This table holds minimum direct gap, ionisation energy and surface energy for 17 films that contain rubidium. The calculations used PBE as implemented in VASP 6.6.1.

<table>
<tr><th>crystal</th><th>crystal structure</th><th>film</th><th>minimum direct gap (eV)</th><th>ionisation energy (eV)</th><th>surface energy (J/m²)</th></tr>
<tr><td>CsRbLu2Se4(010)</td><td>C2/m</td><td>6.3 Å</td><td>1.5</td><td>3.892</td><td>0.51</td></tr>
<tr><td>RbLuSe2(11-20)</td><td>R-3m</td><td>8.3 Å</td><td>2.1</td><td>4.444</td><td>0.44</td></tr>
<tr><td>Cs4RbF5(010)</td><td>C2/m</td><td>6.4 Å</td><td>3.8</td><td>4.908</td><td>0.27</td></tr>
<tr><td>Rb2KScH6(110)</td><td>Fm-3m</td><td>13.0 Å</td><td>2.7</td><td>4.630</td><td>0.26</td></tr>
<tr><td>RbBiO2(001)</td><td>C2/c</td><td>10.1 Å</td><td>2.2</td><td>4.341</td><td>0.25</td></tr>
<tr><td>RbLuSO(11-20)</td><td>R3m</td><td>7.4 Å</td><td>2.5</td><td>4.254</td><td>0.20</td></tr>
<tr><td>Rb2O(10-11)</td><td>R-3m</td><td>7.3 Å</td><td>0.5</td><td>1.830</td><td>0.16</td></tr>
<tr><td>RbKAu2(110)</td><td>Heusler</td><td>11.6 Å</td><td>0.8</td><td>3.435</td><td>0.16</td></tr>
<tr><td>CsRbGa2S4(100)</td><td>C2</td><td>14.1 Å</td><td>2.7</td><td>5.013</td><td>0.15</td></tr>
<tr><td>Rb2BrCl(110)</td><td>P4/mmm</td><td>11.6 Å</td><td>3.9</td><td>5.370</td><td>0.15</td></tr>
<tr><td>RbF(001)</td><td>rock salt</td><td>8.6 Å</td><td>4.8</td><td>5.688</td><td>0.15</td></tr>
<tr><td>CsRbGeF6(110)</td><td>F-43m</td><td>9.5 Å</td><td>5.8</td><td>8.150</td><td>0.13</td></tr>
<tr><td>RbCuTe(100)</td><td>P4/nmm</td><td>4.7 Å</td><td>0.5</td><td>2.318</td><td>0.13</td></tr>
<tr><td>RbNaICl(110)</td><td>P4mm</td><td>12.9 Å</td><td>3.9</td><td>5.733</td><td>0.09</td></tr>
<tr><td>RbAuBr3(010)</td><td>C2/m</td><td>7.5 Å</td><td>1.2</td><td>6.502</td><td>0.09</td></tr>
<tr><td>Rb2SnO2(100)</td><td>P2_12_12_1</td><td>11.8 Å</td><td>1.9</td><td>2.976</td><td>0.09</td></tr>
<tr><td>Rb2TiCl6(111)</td><td>Fm-3m</td><td>17.7 Å</td><td>2.2</td><td>6.705</td><td>0.06</td></tr>
</table>

The mean minimum direct gap is 4.8 eV for the 3 crystals that contain fluorine and 2.0 eV for the rest. Where the ionisation energy is higher, the minimum direct gap is usually larger too. Compare RbAuBr3(010) and Rb2KScH6(110). RbAuBr3(010) has a higher ionisation energy (6.502 eV, against 4.630 eV for Rb2KScH6(110)), but a smaller minimum direct gap (1.2 eV, against 2.7 eV).